**Density of states near the Fermi level and work function of films that contain aluminium**

The density of states near the Fermi level and work function of 20 films that contain aluminium are given in the table. All of them were obtained from calculations with r2SCAN in VASP 6.6.1. For the crystal structures, a relaxation with another method, PBEsol, was done first.

\begin{tabular}{lrrrr}
\hline
crystal & crystal structure & film & DOS within 0.2 eV of the Fermi level (states/eV per atom) & work function (eV) \\
\hline
BaAl4(100) & I4/mmm & 13.6 Å & 0.33 & 3.478 \\
YAl(110) & CsCl type & 12.6 Å & 0.46 & 3.515 \\
YAlSi(100) & Cmcm & 8.0 Å & 0.44 & 3.545 \\
SrAl2(11-20) & P6/mmm & 6.9 Å & 0.80 & 3.590 \\
YAl3(0001) & P6\_3/mmc & 4.6 Å & 0.34 & 3.657 \\
Na2AlTlSi2(100) & – & 8 Å, Tl at the surface & 0.36 & 3.672 \\
Ti2Al3Co(110) & P4mm & 4.1 Å & 1.04 & 4.042 \\
AlMoSi(0001) & P3\_212 & 8.8 Å & 0.57 & 4.060 \\
Al2Ru(10-10) & CdI2 type & 9.9 Å & 0.55 & 4.347 \\
TiAl2(001) & I4\_1/amd & 6.0 Å & 0.38 & 4.349 \\
AlPt3Si2(100) & – & 8 Å, Al at the surface & 0.45 & 4.373 \\
Al5Ni2(100) & C2/m & 4.4 Å & 0.54 & 4.408 \\
HfAl3(111) & Cu3Au type & 21.1 Å & 0.37 & 4.410 \\
MnAl(101) & P4/mmm & 8.5 Å & 0.55 & 4.729 \\
Al6Co2RhRu3(100) & P2/m & 6.2 Å & 0.74 & 4.781 \\
Al2CoCu(110) & P4/mmm & 6.0 Å & 0.59 & 4.787 \\
Al2CoRu(110) & P4/mmm & 8.2 Å & 0.76 & 4.788 \\
AlCo(110) & CsCl type & 10.0 Å & 0.54 & 4.931 \\
Al2CoNi(100) & Pmma & 6.1 Å & 0.58 & 4.947 \\
AlIr(110) & CsCl type & 16.9 Å & 0.22 & 5.059 \\
\hline
\end{tabular}

The work function ranges from 3.478 eV for BaAl4(100) up to 5.059 eV for AlIr(110). If you sort the crystals by work function, the density of states near the Fermi level jumps around without any clear trend.